## Summary of formation energy, density of states near the Fermi level and volume per atom in crystals that contain indium

For 7 crystals that contain indium, formation energy, density of states near the Fermi level and volume per atom were calculated with PBEsol in VASP and are tabulated below.

| crystal | formation energy (eV/atom) | DOS within 0.2 eV of the Fermi level (states/eV per atom) | volume per atom (Å³) |
|---|---|---|---|
| GaInSb2N4 (I-4) | 0.3686 | 0.37 | 15.679 |
| GaIn2 (Fmmm) | 0.0264 | 0.39 | 23.007 |
| InAgAu4 (P-6m2) | −0.0579 | 0.28 | 17.766 |
| In2NiAgAu (P3m1) | −0.0678 | 0.48 | 18.566 |
| InPt2Bi (Pmn2_1) | −0.3091 | 0.49 | 19.927 |
| Y2InPdSn4 (P4/mmm) | −0.6046 | 0.48 | 22.896 |
| SrInPb2O6 (Fm-3m) | −0.8798 | 1.03 | 15.946 |

Where the density of states near the Fermi level is higher, the formation energy is usually lower. Compared with InAgAu4, GaInSb2N4 has a higher density of states near the Fermi level (0.37 states/eV per atom, 0.28 states/eV per atom) and still a higher formation energy (0.3686 eV/atom, −0.0579 eV/atom).